# Calculated maximum zone-centre phonon frequency without LO shift, mean nearest-neighbour distance and elastic constant C11 for crystals of three elements

For 12 crystals of three elements, the maximum zone-centre phonon frequency without LO shift, mean nearest-neighbour distance and elastic constant C11 were calculated with PET-MAD-S 1.6, using UPET 0.3.1, and are collected in the following table.

| crystal | max. phonon at Γ, no LO shift (cm⁻¹) | mean nearest-neighbour distance (Å) | C11 (GPa) |
|---|---|---|---|
| TaRuGe (P4/nmm) | 268 | 2.6174 | 259.8 |
| LaAl3Pt (I4mm) | 316 | 2.6235 | 131.5 |
| LiSbS2 (R3m) | 356 | 2.4292 | 49.0 |
| Mg2AsI (R3m) | 358 | 2.6027 | 55.5 |
| Ti3PtS8 (R-3m) | 367 | 2.4124 | 103.8 |
| TaMoSi2 (R-3m) | 369 | 2.5159 | 235.8 |
| Al6CuIr (P-6m2) | 411 | 2.4954 | 151.4 |
| HfTa2N3 (P-3m1) | 557 | 2.2084 | 380.1 |
| Ta3VC4 (Pm-3m) | 589 | 2.2008 | 609.0 |
| AgWO3 (cubic perovskite) | 622 | 2.1067 | 465.0 |
| Ta3V7C6 (P-62m) | 627 | 2.2064 | 463.1 |
| VWC (I-4m2) | 799 | 2.0069 | 492.6 |

The elastic constant C11 and the maximum zone-centre phonon frequency without LO shift broadly rise together: the crystals with a higher elastic constant C11 mostly have a higher maximum zone-centre phonon frequency without LO shift. Against this tendency, TaRuGe has a higher elastic constant C11 than Ti3PtS8 (259.8 GPa against 103.8 GPa) and still a lower maximum zone-centre phonon frequency without LO shift (268 cm⁻¹ against 367 cm⁻¹). A further exception is found for LaAl3Pt and Mg2AsI: LaAl3Pt has the higher elastic constant C11 (131.5 GPa against 55.5 GPa), yet its maximum zone-centre phonon frequency without LO shift is lower than that of Mg2AsI (316 cm⁻¹ against 358 cm⁻¹). For the 3 crystals that contain vanadium, the mean elastic constant C11 is 521.6 GPa. For the remaining ones, it is 203.5 GPa. Of all crystals listed, Ta3VC4 has the highest elastic constant C11, at 609.0 GPa, and LiSbS2 the lowest, at 49.0 GPa.